# Maximum shift of a host atom and defect formation energy of copper interstitials

For 14 copper interstitials, we calculated the maximum shift of a host atom and defect formation energy with PET-OMAD-S as implemented in UPET.

| crystal | crystal structure | defect | max. shift of a host atom (Å) | defect formation energy (eV) |
|---|---|---|---|---|
| ZnCdHg2S4 | Amm2 | Cu interstitial, cell of 33 atoms | 0.976 | 0.842 |
| SiGe4SnN8 | Pm | Cu interstitial, cell of 29 atoms | 0.394 | 1.230 |
| Pb4TeSe3 | Pm-3m | Cu interstitial, cell of 33 atoms | 0.389 | 0.614 |
| GeS | R3m | Cu interstitial, cell of 33 atoms | 0.335 | 0.974 |
| WP2 | C2/m | Cu interstitial, cell of 37 atoms | 0.248 | 2.176 |
| Si2Sn | C2/m | Cu interstitial, cell of 37 atoms | 0.140 | 1.158 |
| Al4Ga3P7 | R3m | Cu interstitial, cell of 43 atoms | 0.122 | 0.925 |
| SiC | P6_3mc | Cu interstitial, +3.6% biaxial strain in the (0001) plane, cell of 33 atoms | 0.122 | 3.820 |
| In2SbAs | P-4m2 | Cu interstitial, cell of 33 atoms | 0.119 | 0.899 |
| AlGa3Sb4 | P-43m | Cu interstitial, cell of 33 atoms | 0.102 | 1.023 |
| SnC | P6_3mc | Cu interstitial, cell of 33 atoms | 0.101 | 2.136 |
| SiGe9 | R3m | Cu interstitial, cell of 41 atoms | 0.093 | 1.377 |
| Si7C | P-43m | Cu interstitial, cell of 33 atoms | 0.089 | 0.653 |
| In4Sb3As | P-43m | Cu interstitial, cell of 33 atoms | 0.065 | 0.862 |

No consistent trend connects the defect formation energy with the maximum shift of a host atom in this table. Separating the 3 crystals that contain carbon from the rest gives mean defect formation energy values of 2.203 eV and 1.098 eV, respectively. Across the table, the defect formation energy spans from 0.614 eV for the Cu interstitial in Pb4TeSe3 up to 3.820 eV for the Cu interstitial in SiC. All defects are neutral. Their energies refer to atoms exchanged with the pure elements.